Crystals of two elements, calculated elastic constant C11, longitudinal speed of sound, elastic constant C44 and elastic constant C13

For 8 crystals of two elements, the elastic constant C11, longitudinal speed of sound, elastic constant C44 and elastic constant C13 were calculated with PET-OMat-S, using UPET. The values are given in the table below.

\begin{tabular}{lrrrrr}
\hline
crystal & structure & C11 (GPa) & longitudinal speed of sound (km/s) & C44 (GPa) & C13 (GPa) \\
\hline
SiO2 & P4\_2/mnm & 364.5 & 11.250 & 229.0 & 179.1 \\
TiO2 & rutile & 262.3 & 9.297 & 116.4 & 151.1 \\
NbSi2 & I4/mmm & 219.0 & 7.270 & 146.8 & 85.6 \\
Al5Ni2 & R-3m & 154.0 & 6.361 & 49.3 & 64.3 \\
Ru2O3 & R-3c & 276.4 & 6.121 & 128.8 & 193.7 \\
Nb2Mo3 & R-3m & 320.5 & 5.862 & 95.2 & 181.9 \\
NiRh5 & P-6m2 & 379.0 & 5.407 & 54.1 & 151.6 \\
InSn3 & I4/mmm & 53.7 & 2.618 & 9.9 & 35.7 \\
\hline
\end{tabular}

- The lowest longitudinal speed of sound is obtained for InSn3, with 2.618 km/s, and the highest for SiO2, with 11.250 km/s.
- A higher elastic constant C44 tends to go with a higher longitudinal speed of sound in this table.
- This does not hold for Nb2Mo3 and Al5Ni2. The elastic constant C44 of Nb2Mo3 is higher (95.2 GPa against 49.3 GPa), but its longitudinal speed of sound is lower (5.862 km/s against 6.361 km/s).
- Averaged over the 3 crystals that contain oxygen, the longitudinal speed of sound is 8.889 km/s, and averaged over the others, 5.504 km/s.